## Computed ionisation energy, electron affinity and minimum direct gap for films that contain oxygen

The ionisation energy, electron affinity and minimum direct gap given here for 7 films that contain oxygen are results of r2SCAN calculations run in GPAW.

```
crystal        crystal structure    film  ionisation energy (eV)  electron affinity (eV)  minimum direct gap (eV)
YNbO4(010)                  Imm2  13.2 Å                     6.9                    2.66                      4.2
Al2Si2O7(001)               C2/c   4.4 Å                     6.5                    1.93                      4.5
BaO2(001)                 I4/mmm   3.4 Å                     4.4                    1.33                      3.3
RbBrO3(11-20)                R3m  12.3 Å                     6.9                    2.29                      4.6
ZnO(110)             zinc blende   9.7 Å                     6.1                    4.53                      1.5
ZrO2(100)               P4_2/nmc   5.4 Å                     5.0                    1.94                      3.0
Sr2PdO3(010)                Immm   8.0 Å                     3.4                    3.00                      0.4
```

As a tendency, the minimum direct gap increases with the ionisation energy. Compared with BaO2(001), ZnO(110) goes against the tendency. Its ionisation energy is higher (6.1 eV against 4.4 eV), but its minimum direct gap is smaller (1.5 eV against 3.3 eV).